# Minimum direct gaps of crystals of two elements, calculated

The table gives minimum direct gaps of 11 crystals of two elements. These are calculated values, obtained with G0W0@PBE in VASP. The input structures had already been relaxed using r2SCAN+D3(BJ). Mean atomic mass comes from the chemical formula, not from the calculations.

```
crystal  structure  mean atomic mass (u)  minimum direct gap (eV)
SF6          Im-3m                  20.9                     12.0
BeCl2         Ibam                  26.6                      9.4
LiCl        I4/mmm                  21.2                      8.6
MgCl2    CdI2 type                  31.7                      8.1
LiCl     CsCl type                  21.2                      7.4
ZrCl4         P2/c                  46.6                      6.0
H2Se        P4_2nm                  27.0                      5.6
HgBr        I4/mmm                 140.2                      3.6
BaS2          Cmmm                  67.2                      2.8
SnSe2    CdI2 type                  92.2                      1.7
RuS2          Pa-3                  55.1                      0.9
```

Sorting by mean atomic mass roughly reverses the order by minimum direct gap. A higher mean atomic mass mostly means a smaller minimum direct gap. HgBr and RuS2 do not fit. With 140.2 u against 55.1 u, HgBr has the higher mean atomic mass. Its minimum direct gap, 3.6 eV, is nonetheless larger than that of RuS2, 0.9 eV. Mean minimum direct gap: 7.9 eV for the 5 crystals that contain chlorine, 4.4 eV for the rest.